For 11 crystals of space group Pnnm that contain sulfur, density and lattice parameter a were computed. The method was MACE-MPA-0, and the program was MACE. The table shows the results. The mean atomic mass is not a calculated result. It follows from the formula.

| crystal | density (g/cm³) | mean atomic mass (u) | a (Å) |
|---|---|---|---|
| IrS2 | 8.524 | 85.4 | 4.74 |
| TaS2 | 6.782 | 81.7 | 5.93 |
| LaAuS2 | 6.430 | 100.0 | 6.40 |
| RuS2 | 5.827 | 55.1 | 4.52 |
| FeS2 | 4.976 | 40.0 | 4.46 |
| InS | 4.893 | 73.4 | 4.49 |
| MnS2 | 4.787 | 39.7 | 4.58 |
| MgNb2S4 | 4.449 | 48.3 | 5.77 |
| VS2 | 3.964 | 38.4 | 5.11 |
| LiAgS2 | 3.895 | 44.7 | 6.20 |
| Mg3B2S6 | 2.358 | 26.1 | 5.66 |

The lattice parameter a is largest for LaAuS2 (6.40 Å) and smallest for FeS2 (4.46 Å). No clear link between the lattice parameter a and the mean atomic mass appears here. For FeS2 and InS, the lattice parameter a is close: 4.46 Å and 4.49 Å. The mean atomic mass, however, is 40.0 u for FeS2 and 73.4 u for InS.